Below are calculated maximum atomic spin moment, mean nearest-neighbour distance and density of states near the Fermi level for 12 sheets that contain vanadium. The calculations used PBEsol and ran in the unnamed code.

| crystal | max. spin moment of an atom (μB) | mean nearest-neighbour distance (Å) | DOS within 0.2 eV of the Fermi level (states/eV per atom) |
|---|---|---|---|
| VPd5Br2 | 0.9 | 2.66 | 0.81 |
| VClO | 1.5 | 2.08 | 0.79 |
| VBrO | 1.5 | 2.13 | 0.78 |
| VBiSb2Br2 | 0.8 | 2.65 | 0.61 |
| VWTe4 | 0.4 | 2.67 | 0.60 |
| ZrVTeSe3 | 1.1 | 2.57 | 0.56 |
| ZrVS4 | 0.8 | 2.40 | 0.54 |
| ZrTiVS6 | 0.5 | 2.39 | 0.50 |
| HfTiVS6 | 0.6 | 2.39 | 0.48 |
| HfVS4 | 0.9 | 2.40 | 0.47 |
| VW2Se3S3 | 0.3 | 2.40 | 0.40 |
| VMoO5 | 0.3 | 1.71 | 0.23 |

In most cases, the crystal with the larger maximum atomic spin moment also has the higher density of states near the Fermi level. The tendency does not hold for HfVS4 and VWTe4. With 0.9 μB against 0.4 μB, HfVS4 has the larger maximum atomic spin moment, but with 0.47 states/eV per atom against 0.60 states/eV per atom, its density of states near the Fermi level is lower.